### Calculated elastic constant C13, Young's modulus, elastic constant C12 and minimum optical phonon frequency of crystals of three elements

The table below lists the elastic constant C13, Young's modulus, elastic constant C12 and minimum optical phonon frequency of 16 crystals of three elements, calculated with SevenNet-0 in SevenNet 0.13.0.

```
crystal	C13 (GPa)	Young's modulus (GPa)	C12 (GPa)	min. optical phonon at Γ (cm⁻¹)
ScZrC2 (R-3m)	133.36	299	125.8	191.03
NbCrC2 (R-3m)	188.58	242	211.2	90.02
Zr3GeO8 (R-3m)	172.45	213	150.3	-172.43
TiTaCo6 (P4/mmm)	177.80	163	176.3	107.28
LiTaO2 (P6_3/mmc)	76.28	152	171.5	43.34
Al4AsP3 (R-3m)	81.37	149	72.0	102.41
Ni2Cu2N (P4/mmm)	154.35	146	154.3	94.46
VRuSi4 (P4/mmm)	95.08	139	156.0	147.51
CdGeSe2 (P4/mmm)	25.90	82	50.7	-130.49
Ba4PbO5 (I4/mmm)	44.13	79	48.0	-205.58
Ga7Sb2P5 (R3m)	41.09	62	44.5	25.52
GaCuO2 (P3m1)	87.04	52	106.8	57.05
SnPb6Se7 (R-3)	35.16	47	24.3	18.08
LiBiO3 (R-3)	19.89	42	63.5	84.00
Ge5SnPb4 (I-4m2)	36.75	25	34.9	22.82
NaYBi (I4/mmm)	15.88	12	20.1	42.22
```

Of the crystals in the table, ScZrC2 has the highest Young's modulus (299 GPa) and NaYBi the lowest (12 GPa). As a general tendency, rather than a rule, the crystals with a higher Young's modulus are also those with a higher elastic constant C13.

ScZrC2 departs from this tendency: its Young's modulus is higher than that of TiTaCo6 (299 GPa against 163 GPa), yet its elastic constant C13 is lower (133.36 GPa against 177.80 GPa). The 3 crystals that contain lead have a mean Young's modulus of 50 GPa, against 135 GPa for the remaining crystals.

It should be borne in mind that a negative frequency in the table stands for an imaginary one, and that an imaginary frequency means the structure is not stable in the form considered.